# Band gaps of crystals of three elements

For 9 crystals of three elements I have computed the band gaps with revPBE, using the unnamed code. The results are collected in the table below. Note that only the mean atomic mass is not calculated here: it is determined by the formula. I note that revPBE tends to give band gaps below the measured values.

```
crystal         structure  mean atomic mass (u)  band gap (eV)
MgO2H2              P-3m1                    12           3.59
LiMnAs             P4/nmm                    46           0.00
SrCo2P2            I4/mmm                    53           0.00
Zr3TiN4            P4/mmm                    47           0.00
CuInS2       chalcopyrite                    61           0.03
CsSnI3   cubic perovskite                   126           0.72
CdAl2O4            spinel                    33           2.67
LiInTe2      chalcopyrite                    94           1.39
Hf3TiN4             P-6m2                    80           0.00
```

I can see no clear relation between mean atomic mass and band gap in this table.